The following entries cover 9 crystals with the wurtzite structure. Their lattice parameter c and volume per atom are calculated values, obtained with RPBE in Quantum ESPRESSO. The mean atomic mass requires no calculation beyond the formula itself.

```
crystal  c (Å)  volume per atom (Å³)  mean atomic mass (u)
MnSe      6.90                  27.2                 66.95
ZnSe      6.72                  24.4                 72.18
WP        8.18                  16.6                107.41
ZnO       5.36                  12.9                 40.69
WC        6.01                  12.8                 97.93
WN        6.47                  12.0                 98.92
GaN       5.28                  12.0                 41.87
AlN       5.04                  10.8                 20.49
BN        4.23                   6.0                 12.41
```

At one end of the range stands WP, with a lattice parameter c of 8.18 Å. At the other stands BN, with 4.23 Å. There is a general tendency for the lattice parameter c to be larger in crystals with a larger volume per atom.

The tendency does not hold for ZnO and WN. With a volume per atom of 12.9 Å³, ZnO exceeds WN (12.0 Å³), while its lattice parameter c of 5.36 Å is smaller than the 6.47 Å of WN. Descending a group in one element gives the series BN 4.23 Å, AlN 5.04 Å, GaN 5.28 Å, and the lattice parameter c rises at every step.